Calculated distance to the site's neighbours and change in volume per atom for point defects in crystals that contain tin

Calculations with PET-OMat-S in UPET gave the distance to the site's neighbours and change in volume per atom of 10 point defects in crystals that contain tin shown in the table.

```
crystal	crystal structure	defect	mean distance to neighbours (Å)	change in volume (%)
Si2GeSnC2	I-4m2	P-doped, cell of 30 atoms	1.870	-3.1
ZnSnO3	R3c	Ga-doped, cell of 40 atoms	1.960	0.1
Si2Ge3SnN8	Pm	Bi-doped, cell of 28 atoms	2.167	3.6
Cd2SnO4	Imma	Bi-doped, cell of 28 atoms	2.281	2.6
Ge9Sn	R3m	Al-doped, cell of 40 atoms	2.475	-1.3
SiGe2Sn	P-4m2	12.5% Ga	2.477	-1.5
BeCdSn2P4	I-4	Sb-doped, cell of 32 atoms	2.540	0.2
CdSnAs2	I-42d	12.5% Al	2.546	-0.9
Sn3TeSe2	P-3m1	Br-doped, cell of 24 atoms	3.234	0.5
SrCaSn	Pnma	25% Y	3.678	-3.8
```

The largest change in volume per atom in the table is that of Bi-doped Si2Ge3SnN8 (3.6 %), the smallest that of SrCaSn with 25% Y (-3.8 %). Distance to the site's neighbours and change in volume per atom show no clear relation in this table.